The density and volume per atom of crystals of space group Cmce, as calculated

Here are 10 crystals of space group Cmce with their density and volume per atom, calculated with PBE using the unnamed plane-wave code. Only the mean atomic mass is not a result of the calculations, since it follows from the formula.

```
crystal  mean atomic mass (u)  density (g/cm³)  volume per atom (Å³)
Ga                         70             5.70                  20.3
Ge                         73             5.62                  21.5
PbO2                       80             9.97                  13.3
O                          16             2.11                  12.6
Al                         27             2.19                  20.5
Pb                        207             9.11                  37.8
B                          11             2.81                   6.4
MgH2                        9             1.60                   9.1
Co                         59             8.41                  11.6
Hf                        178            12.83                  23.1
```

Looking at density, Hf comes out highest at 12.83 g/cm³ and MgH2 lowest at 1.60 g/cm³. On the whole, the density rises with the mean atomic mass in this table.

Against this, Ge has a higher mean atomic mass than Co (73 u against 59 u), while its density is lower: 5.62 g/cm³ against 8.41 g/cm³. Ge has the heavier atoms, yet it is less dense than Co. The reason is that its atoms take up more room, 21.5 Å³ per atom against 11.6 Å³, and density is mean atomic mass divided by volume per atom.

Compared with measurements, volumes from PBE are usually slightly too large, and the densities correspondingly slightly too small.